Calculated longitudinal speed of sound, Young's modulus and mean nearest-neighbour distance across crystals of space group Pmmm

The values of longitudinal speed of sound, Young's modulus and mean nearest-neighbour distance in the table come from PET-OMat-S calculations in UPET 0.3.1 on 8 crystals of space group Pmmm.

```
crystal   longitudinal speed of sound (km/s)  Young's modulus (GPa)  mean nearest-neighbour distance (Å)
HfNbGa4                                4.423                    133                                 2.65
FeCo2Pd                                4.789                    139                                 2.49
Ta3As5                                 4.333                    139                                 2.74
CoCuPdPt                               4.342                    164                                 2.63
HfTaSi2                                4.764                    167                                 2.66
MnCo3                                  5.397                    256                                 2.47
Hf3VO8                                 6.529                    283                                 2.14
FeNiPt2                                4.653                    286                                 2.64
```

At 2.74 Å, the mean nearest-neighbour distance of Ta3As5 exceeds that of every other crystal here, and at 2.14 Å, the mean nearest-neighbour distance of Hf3VO8 falls below all the rest. A higher longitudinal speed of sound tends to go with a smaller mean nearest-neighbour distance in this set. One exception involves HfTaSi2 and CoCuPdPt. The longitudinal speed of sound of HfTaSi2 is higher (4.764 km/s against 4.342 km/s), but its mean nearest-neighbour distance is larger (2.66 Å against 2.63 Å).